Table of electron affinity and minimum direct gap: films that contain bromine

The following table holds 9 films that contain bromine together with their electron affinity and minimum direct gap, all calculated by me with PBEsol in Quantum ESPRESSO.

```
crystal            crystal structure                               film  electron affinity (eV)  minimum direct gap (eV)
LiBr(11-20)                        –             8 Å, Br at the surface                   2.170                      5.0
Ca2BrCl3(11-20)                P-6m2                              7.1 Å                   2.124                      4.2
PbBrF(100)                    P4/nmm                              4.1 Å                   3.424                      3.5
Na4H2BrCl(11-20)                   –             7 Å, Br at the surface                   1.695                      3.4
YTlBr4(010)                     Cmmm                             10.5 Å                   3.580                      3.1
Na4TlBrCl4(11-20)               R-3m                              6.1 Å                   2.678                      2.8
LiCuBr2(100)                  Pmn2_1                              4.0 Å                   2.809                      2.6
Ag2IBr(11-20)                    R3m                              8.9 Å                   4.192                      1.7
Si2Ge2Br(010)                      –  13 Å, H-capped, Br at the surface                   4.966                      0.4
```

Crystals with a larger minimum direct gap mostly have a smaller electron affinity. One counterexample is LiBr(11-20) compared with Na4H2BrCl(11-20). Its minimum direct gap is larger (5.0 eV versus 3.4 eV), while its electron affinity is larger (2.170 eV versus 1.695 eV). Comparing PbBrF(100) with Na4TlBrCl4(11-20) gives another exception: although PbBrF(100) has the larger minimum direct gap, 3.5 eV against 2.8 eV, its electron affinity (3.424 eV) is larger than that of Na4TlBrCl4(11-20) (2.678 eV). The electron affinity ranges from 1.695 eV for Na4H2BrCl(11-20) up to 4.966 eV for Si2Ge2Br(010).